In the following table I have gathered the elastic constant C44, estimated Vickers hardness and Debye temperature of 16 crystals that contain antimony, which were obtained from PBE+D3(BJ) calculations carried out in CP2K 2026.2. It should be said that the mean atomic mass does not come from the calculations but simply from the formula of each crystal.

```
crystal            C44 (GPa)  estimated Vickers hardness (GPa)  elastic Debye temperature (K)  mean atomic mass (u)
InSb (wurtzite)        15.44                                 3                            188                 118.3
Ga2In2Sb3As (R3m)      22.27                                 3                            214                 101.2
GaInSbAs (R3m)         22.48                                 3                            221                  95.3
AlGaIn2Sb4 (R3m)       20.93                                 4                            221                 101.7
InAlSb2 (R3m)          21.53                                 4                            232                  96.3
InAlSb2 (I-42d)        32.39                                 4                            233                  96.3
In4SbP3 (P-43m)        35.31                                 4                            252                  84.2
AlInSbAs (P3m1)        20.99                                 4                            253                  84.6
In4SbP3 (I-42m)        36.22                                 4                            256                  84.2
Al2GaSb2As (P3m1)      27.52                                 5                            285                  73.7
Al4Sb3As (P-43m)       41.31                                 5                            307                  68.5
Al2SbAs (P3m1)         26.91                                 5                            324                  62.7
AlInB2Sb4 (P-4m2)      43.56                                 5                            286                  81.3
Al4SbP3 (P-43m)        54.01                                 6                            438                  40.3
GaBSbAs (R3m)          46.67                                 8                            380                  69.3
B2SbAs (P-4m2)        123.22                                16                            556                  54.6
```

The two ends of the range of elastic constant C44 are B2SbAs, with the highest elastic constant C44 of 123.22 GPa, and InSb, with the lowest elastic constant C44 of 15.44 GPa. Crystals with a higher Debye temperature tend to have a higher elastic constant C44 as well, although this is a general tendency and not a strict rule.

An example that breaks the trend is Al2SbAs, whose Debye temperature of 324 K is higher than the 256 K of In4SbP3 (I-42m), but whose elastic constant C44 of 26.91 GPa is lower than the 36.22 GPa of In4SbP3 (I-42m). Taking only the 3 crystals that contain boron, the mean elastic constant C44 is 71.15 GPa, while for the remaining crystals it is 29.02 GPa.

These calculations cannot tell whether every one of these crystals can be produced, and some of them are known only as hypothetical structures.